The following table contains calculated effective hole mass, effective electron mass, band gap and formation energy for 12 crystals that contain sulfur. The calculations were done with HSE06 in VASP.

```
crystal               hole mass (mₑ)  electron mass (mₑ)  band gap (eV)  formation energy (eV/atom)
CdHgSeS (P3m1)                 0.209                0.08            0.8                     -0.4860
ScInS2 (P6_3/mmc)              0.292                0.40            0.9                     -1.4487
InTlAg2S4 (I-4)                0.331                0.13            1.0                     -0.3757
Zn2SeS (P-4m2)                 0.366                0.17            2.7                     -0.8976
CaAg2S2 (P-3m1)                0.469                0.21            1.9                     -0.9895
CdPb2SeS2 (P-3m1)              0.473                0.26            1.2                     -0.5615
Ca6SeS5 (P-62m)                0.485                0.48            3.6                     -2.1914
HgPb2SeS2 (P-3m1)              0.540                0.21            0.8                     -0.3641
LiGaSeS (I2_12_12_1)           0.575                0.30            3.7                     -1.0914
GeSnS4 (P222_1)                0.719                0.46            3.4                     -0.3623
LiAgB2S4 (I-4)                 1.022                0.43            3.1                     -0.5960
In2S3 (Cc)                     1.033                0.24            2.7                     -0.6498
```

Ca6SeS5 has the largest effective electron mass in the table, at 0.48 mₑ, while the smallest effective electron mass, 0.08 mₑ, belongs to CdHgSeS. The band gap and the effective electron mass mostly rise together in this table: a larger band gap usually goes with a larger effective electron mass. For Zn2SeS and ScInS2, the trend is reversed: Zn2SeS has the larger band gap of the two (2.7 eV and 0.9 eV), but the effective electron mass of Zn2SeS (0.17 mₑ) is smaller than that of ScInS2 (0.40 mₑ).

Some of the crystals considered here exist only on paper, and these calculations do not establish whether they can be made.